The energy above the bulk, electron affinity and minimum direct gap given here for 19 sheets that contain sulfur were obtained by calculation, with rev-vdW-DF2 as the method and VASP 6.6.1 as the code.

```
crystal             form  energy above the bulk (J/m²)  electron affinity (eV)  minimum direct gap (eV)
PtS2        single layer                           0.4                   4.779                      1.9
Sb2S2O      single layer                           0.4                   3.713                      1.8
Cu2WS4          4 layers                           0.3                   4.359                      1.8
PdS2            2 layers                           0.4                   4.717                      1.2
HfSnS4      single layer                           0.3                   6.446                      0.9
SrBiS2F         2 layers                           0.6                   4.724                      0.7
PtSnS4          3 layers                           0.3                   5.309                      1.0
Pt2SnS6         2 layers                           0.3                   5.017                      1.4
PdPtS4      single layer                           0.4                   5.401                      1.2
GaS             3 layers                           0.3                   4.206                      1.8
Pt2SnSe4S2      2 layers                           0.3                   4.753                      1.1
GePbS3      single layer                           0.4                   3.865                      2.2
ZrSnS4      single layer                           0.3                   6.470                      0.8
Bi2S3           2 layers                           0.3                   5.540                      0.7
WS2             2 layers                           0.4                   4.136                      1.9
PtSn2S6     single layer                           0.3                   5.059                      1.8
ZrS2            5 layers                           0.3                   5.583                      1.6
PdPt3S8         2 layers                           0.3                   5.470                      0.9
Hf4TiSnS12      2 layers                           0.3                   6.080                      0.4
```

Comparing the columns shows that a smaller minimum direct gap mostly accompanies a larger electron affinity, even if the pattern has exceptions. The tendency does not hold for ZrS2 and SrBiS2F. Here the crystal with the larger electron affinity is ZrS2 (5.583 eV against 4.724 eV), but the minimum direct gap of ZrS2 (1.6 eV) is larger than that of SrBiS2F (0.7 eV).

A similar electron affinity, 4.779 eV for PtS2 and 4.724 eV for SrBiS2F, does not lead to a similar minimum direct gap here: the values are 1.9 eV and 0.7 eV. The largest electron affinity in this set belongs to ZrSnS4 (6.470 eV), and the smallest electron affinity belongs to Sb2S2O (3.713 eV). The 7 crystals that contain tin have a mean electron affinity of 5.591 eV, while the remaining crystals average 4.708 eV.